# Results for band gap and mean nearest-neighbour distance of crystals of space group Cm

The band gap and mean nearest-neighbour distance of 7 crystals of space group Cm were calculated with WC by means of SIESTA. The values are reported in the table below.

| crystal | band gap (eV) | mean nearest-neighbour distance (Å) |
|---|---|---|
| Nb2O5 | 2.437 | 1.9277 |
| Zn3CdS4 | 1.870 | 2.3596 |
| Zn3CdSe4 | 1.065 | 2.4837 |
| Zn3CdTe4 | 1.008 | 2.6691 |
| MgIn2Sb | 0.000 | 2.9804 |
| Ga6Sb5As | 0.000 | 2.5995 |
| MgIn2As | 0.000 | 2.7708 |

In general, a larger mean nearest-neighbour distance is accompanied by a smaller band gap, although the relation is not strict. An exception is provided by Zn3CdTe4 and Ga6Sb5As. The mean nearest-neighbour distance is larger for Zn3CdTe4, at 2.6691 Å compared with 2.5995 Å, yet the band gap of Zn3CdTe4 is larger, at 1.008 eV compared with 0.000 eV.

With WC, band gaps are usually obtained smaller than the measured values.